## Fermi velocity and density of states near the Fermi level of crystals of two elements

This update covers 11 crystals of two elements, with the Fermi velocity and density of states near the Fermi level of each calculated with AM05+SOC in Elk 10.4.9. All geometries come from an earlier relaxation with PBEsol.

```
crystal     structure  mean Fermi velocity (×10⁵ m/s)  DOS within 0.2 eV of the Fermi level (states/eV per atom)
NiSi2        fluorite                            6.50                                                        0.3
Al2Au    antifluorite                           10.45                                                        0.3
HfN         rock salt                           10.88                                                        0.3
AuSb2        fluorite                           10.74                                                        0.3
In2Au    antifluorite                           10.88                                                        0.4
MgTl        CsCl type                           12.22                                                        0.4
FeNi           P4/mmm                            4.38                                                        0.6
RuSi2        fluorite                            5.70                                                        0.7
NiW            P4/mmm                            3.82                                                        0.9
LaMg        CsCl type                            3.66                                                        1.0
TiPt        CsCl type                            3.78                                                        1.4
```

NiW and TiPt have almost the same Fermi velocity (3.82 ×10⁵ m/s and 3.78 ×10⁵ m/s), but their density of states near the Fermi level differs clearly, 0.9 states/eV per atom against 1.4 states/eV per atom. As a rough rule here, the higher the Fermi velocity, the lower the density of states near the Fermi level. In2Au and NiSi2 go against this. The Fermi velocity of In2Au is higher (10.88 ×10⁵ m/s versus 6.50 ×10⁵ m/s), but its density of states near the Fermi level, 0.4 states/eV per atom, is higher than the 0.3 states/eV per atom of NiSi2. For the 3 crystals that contain gold, the density of states near the Fermi level comes to 0.3 states/eV per atom on average, against 0.7 states/eV per atom for the remaining ones.